### A table of density and lattice parameter a for crystals of the CdI2 type

We calculated the density and lattice parameter a of 9 crystals of the CdI2 type using MEAM as implemented in LAMMPS. The table below collects the values. The column of mean atomic masses derived from the formulas, not from the calculations.

```
crystal  mean atomic mass (u)  density (g/cm³)  a (Å)
CoNi2                   58.77             8.90  2.491
Co2Ni                   58.85             8.88  2.495
FeCo2                   57.90             8.46  2.507
Ni2Cu                   60.31             8.95  2.512
Co2Cu                   60.47             8.82  2.512
Ni2Pd                   74.60             9.93  2.622
Co2Pd                   74.76             9.97  2.639
Al2Ni                   37.55             4.43  2.791
MnFe2                   55.54             7.74  4.072
```

There was no obvious pattern connecting the lattice parameter a to the density in this set.